Below are the effective hole mass, mean nearest-neighbour distance and density of 12 crystals that contain copper. All values were calculated with r2SCAN using VASP.

```
crystal             hole mass (mₑ)  mean nearest-neighbour distance (Å)  density (g/cm³)
CuSiBiS (R3m)                  0.2                                2.323            5.965
GaCuTe2 (I-42d)                0.2                                2.590            5.900
Cu2HgSiS4 (I-42m)              0.5                                2.239            5.231
AlGaCu2Se2S2 (C2)              0.5                                2.315            4.621
Cu2HgI4 (I-42m)                0.5                                2.647            5.935
AlCuSeS (Cc)                   0.6                                2.305            4.208
SrCu2O2 (I4_1/amd)             0.8                                1.964            5.590
Ba2CuAg3O4 (C2/m)              0.8                                2.097            6.684
CaCu2GeSe2S2 (C2)              0.9                                2.345            4.342
CuBiO2 (Immm)                  1.4                                1.916            7.649
MnCuO2 (P-1)                   2.1                                1.855            5.446
CuSbS2 (Pnma)                  6.1                                2.329            4.950
```

The density is highest for CuBiO2 and lowest for AlCuSeS, with values of 7.649 g/cm³ and 4.208 g/cm³. Across these crystals, the density does not follow the mean nearest-neighbour distance in any obvious direction. Compare CuSiBiS and CaCu2GeSe2S2. Their mean nearest-neighbour distance values, 2.323 Å and 2.345 Å, are nearly equal, whereas their density values, 5.965 g/cm³ and 4.342 g/cm³, are clearly apart. Averaged over the 3 crystals that contain selenium, the density is 4.390 g/cm³. The other crystals average 5.928 g/cm³.